We calculate the density and lattice parameter a of 7 crystals of space group P-3m1 that contain tellurium with rev-vdW-DF2, using VASP, and collect the results in the table below. The mean atomic mass needs no calculation, since the formula fixes it.

```
crystal     mean atomic mass (u)  density (g/cm³)  a (Å)
Sn3Te2Se                     115              6.3   4.43
BiTe                         168              8.0   4.46
GeSb4Te6S                    113              6.2   4.24
GeBi4Te7                     150              7.5   4.39
GeSnTe4                      117              6.6   4.33
InGe2BiTe5                   123              6.7   4.26
Pt2Bi2Te5                    161              9.7   4.07
```

For lattice parameter a, the values run between 4.07 Å for Pt2Bi2Te5 and 4.46 Å for BiTe. We find no clear link between lattice parameter a and mean atomic mass in these data.